**Calculated surface energy and mean nearest-neighbour distance for films that contain zinc**

We calculate the surface energy and mean nearest-neighbour distance of 13 films that contain zinc with PET-OMat-S+D3(BJ) in UPET and collect the values in the table below.

| crystal | crystal structure | film | surface energy (J/m²) | mean nearest-neighbour distance (Å) |
|---|---|---|---|---|
| HgZnTe2(11-20) | R3m | 6.7 Å | 0.34 | 2.666 |
| ZnCd3Te2Se2(11-20) | P3m1 | 6.7 Å | 0.32 | 2.618 |
| Zn4CdSe5(100) | I-4m2 | 8.1 Å | 0.51 | 2.439 |
| ZnSe(110) | zinc blende | 10.0 Å | 0.55 | 2.422 |
| ZnHg2TeS2(100) | Imm2 | 8.6 Å | 0.36 | 2.422 |
| MgZn4Se4S(11-20) | R3m | 4.0 Å | 0.47 | 2.370 |
| ZnHgS2(11-20) | P3m1 | 5.9 Å | 0.43 | 2.341 |
| Zn2SeS(11-20) | R3m | 4.0 Å | 0.49 | 2.302 |
| ZnS(10-10) | wurtzite | 6.7 Å | 0.61 | 2.260 |
| ZnCl2(100) | Pna2_1 | 12.8 Å | 0.39 | 2.230 |
| ZnO(110) | zinc blende | 9.8 Å | 1.22 | 1.944 |
| MgZnO2(11-20) | R3m | 6.5 Å | 1.44 | 1.917 |
| ZnGeN2(11-20) | R3m | 9.5 Å | 1.49 | 1.858 |

The surface energy ranges from 0.32 J/m² for ZnCd3Te2Se2(11-20) to 1.49 J/m² for ZnGeN2(11-20). Crystals with a larger mean nearest-neighbour distance mostly have a lower surface energy.

ZnSe(110) and ZnCl2(100) go against this tendency: ZnSe(110) has the larger mean nearest-neighbour distance (2.422 Å against 2.230 Å), yet its surface energy is higher (0.55 J/m² against 0.39 J/m²). Zn4CdSe5(100) and ZnHgS2(11-20) form one more exception. Zn4CdSe5(100) has the larger mean nearest-neighbour distance, 2.439 Å against 2.341 Å, but the surface energy of Zn4CdSe5(100), at 0.51 J/m², is higher than the 0.43 J/m² we find for ZnHgS2(11-20). Of the crystals, 3 contain tellurium. Their mean surface energy is 0.34 J/m², compared with 0.76 J/m² for the rest.